# Crystals that contain indium, with calculated volume per atom, density and formation energy

For 9 crystals that contain indium, the volume per atom, density and formation energy given here were computed at the MACE-MPA-0+D3(BJ) level using MACE 0.3.16. The mean atomic mass column follows from the formula of each crystal and is included for reference.

| crystal | volume per atom (Å³) | mean atomic mass (u) | density (g/cm³) | formation energy (eV/atom) |
|---|---|---|---|---|
| Y2ScInN4 (P2/m) | 13.107 | 49.20 | 6.2 | -1.4116 |
| In2CdSe2S2 (C2) | 27.053 | 80.59 | 4.9 | -0.6168 |
| InCuBr4 (C2/m) | 26.508 | 83.00 | 5.2 | -0.8571 |
| GaInO3 (R3) | 11.709 | 46.51 | 6.6 | -1.8423 |
| Y2Sc2InN5 (I4mm) | 12.916 | 45.26 | 5.8 | -1.5011 |
| InCu3O2 (P2) | 14.693 | 56.24 | 6.4 | -0.4529 |
| Ga3In5S8 (P3m1) | 25.098 | 64.98 | 4.3 | -0.6285 |
| In5SbAs2P2 (I-4m2) | 28.638 | 90.77 | 5.3 | -0.1380 |
| Sc3InN4 (Pmmm) | 11.499 | 38.21 | 5.5 | -1.5448 |

- The highest formation energy in the table belongs to In5SbAs2P2 (-0.1380 eV/atom), and the lowest to GaInO3 (-1.8423 eV/atom).
- Taken as a whole, the entries with a higher formation energy also show a larger volume per atom in most cases.
- The trend does not hold for InCu3O2 and InCuBr4. Although the formation energy of InCu3O2 is higher (-0.4529 eV/atom compared with -0.8571 eV/atom), its volume per atom of 14.693 Å³ is smaller than the 26.508 Å³ of InCuBr4.
- A mean formation energy of -1.4858 eV/atom is found for the 3 crystals that contain scandium, against -0.7559 eV/atom for all other entries.